### Values of estimated Vickers hardness, transverse speed of sound and formation energy across crystals that contain arsenic

Below are calculated estimated Vickers hardness, transverse speed of sound and formation energy for 7 crystals that contain arsenic. The method throughout is r2SCAN, and the code is the unnamed code.

| crystal | structure | estimated Vickers hardness (GPa) | transverse speed of sound (km/s) | formation energy (eV/atom) |
|---|---|---|---|---|
| Al5AsN4 | I-4 | 14.8 | 5.21 | −1.193 |
| Al3As2P | Imm2 | 7.1 | 3.79 | −0.669 |
| Al5InAs6 | Pmm2 | 6.3 | 3.20 | −0.585 |
| Ga4SbAsP2 | Amm2 | 7.1 | 3.11 | −0.376 |
| Al2SbAs | P-4m2 | 5.7 | 3.08 | −0.414 |
| Ga5InAs6 | P3m1 | 6.4 | 2.82 | −0.418 |
| Ga3InSb2As2 | Fmm2 | 5.2 | 2.51 | −0.296 |

The highest formation energy belongs to Ga3InSb2As2, with −0.296 eV/atom, and the lowest formation energy to Al5AsN4, with −1.193 eV/atom. If you sort by formation energy, you will see the transverse speed of sound fall as the formation energy rises for most of the crystals, though not for every one. For Ga4SbAsP2 and Ga5InAs6 the rule breaks down. The formation energy is −0.376 eV/atom for Ga4SbAsP2 and −0.418 eV/atom for Ga5InAs6, while the transverse speed of sound is 3.11 km/s for Ga4SbAsP2 and 2.82 km/s for Ga5InAs6, so the transverse speed of sound of Ga4SbAsP2 is higher. For the 3 entries that contain antimony, the mean formation energy comes to −0.362 eV/atom. For all other entries it is −0.716 eV/atom.